Below, 18 crystals that contain nitrogen with their volume per atom, density of states near the Fermi level and density, each value calculated at the PBE level in SIESTA 5.4.2.

| crystal | volume per atom (Å³) | DOS within 0.2 eV of the Fermi level (states/eV per atom) | density (g/cm³) |
|---|---|---|---|
| Sr2N (R-3m) | 28.986 | 0.293 | 3.614 |
| SrCu2N2 (P2/m) | 14.380 | 0.739 | 5.606 |
| ZnIr3N (Pm-3m) | 13.594 | 0.789 | 16.027 |
| NbRuN (P3m1) | 13.019 | 0.714 | 8.843 |
| Mo2N (CdI2 type) | 12.299 | 0.777 | 9.267 |
| Zr2HfTiN4 (I-4m2) | 11.552 | 0.375 | 8.352 |
| Hf4MoN5 (R-3m) | 11.530 | 0.416 | 12.672 |
| Nb4N5 (I4/m) | 11.411 | 0.217 | 7.141 |
| Hf2Ti2CN3 (Pmm2) | 11.013 | 0.371 | 9.551 |
| ZrHfTi2N4 (R3m) | 10.859 | 0.354 | 8.056 |
| NbWCN (Pmm2) | 10.820 | 0.118 | 11.616 |
| HfTiNbRuN4 (P2/m) | 10.687 | 0.790 | 9.252 |
| Ti2NbCN2 (Imm2) | 10.283 | 0.379 | 6.154 |
| MoN (rock salt) | 10.277 | 0.878 | 8.883 |
| WMoN2 (P3m1) | 10.223 | 0.351 | 12.499 |
| TiMo2CN2 (P-6m2) | 10.138 | 0.362 | 7.638 |
| Ti2MoCN2 (Imm2) | 10.009 | 0.419 | 6.407 |
| Ti3NbN4 (Cmmm) | 9.977 | 0.441 | 6.086 |

Density ranges from 3.614 g/cm³ for Sr2N to 16.027 g/cm³ for ZnIr3N. In this set, density of states near the Fermi level does not follow density in any clear way.